Volume per atom, maximum atomic spin moment and density of crystals of space group I4_1/amd

The table below lists the volume per atom, maximum atomic spin moment and density of 9 crystals of space group I4_1/amd, as calculated with PBE in VASP. The mean atomic mass given in the table is derived from the composition rather than from the calculations.

```
crystal  volume per atom (Å³)  max. spin moment of an atom (μB)  mean atomic mass (u)  density (g/cm³)
TmVO4                    13.4                               1.9                    47              5.9
TbVO4                    13.9                               5.8                    46              5.5
CeVO4                    14.7                               0.8                    43              4.8
Cu2GeO4                  11.8                               0.5                    38              5.3
Cr2CuO4                  10.3                               2.5                    33              5.3
LiCoF4                   12.8                               3.0                    24              3.1
LiMnF4                   11.7                               3.7                    23              3.3
LiCrF4                   11.2                               2.9                    22              3.3
LiVO2                     8.8                               1.5                    22              4.2
```

The values of the density and the maximum atomic spin moment vary independently of each other in this table, as far as can be seen. At the upper end of the range of maximum atomic spin moments stands TbVO4 with 5.8 μB, and at the lower end Cu2GeO4 with 0.5 μB.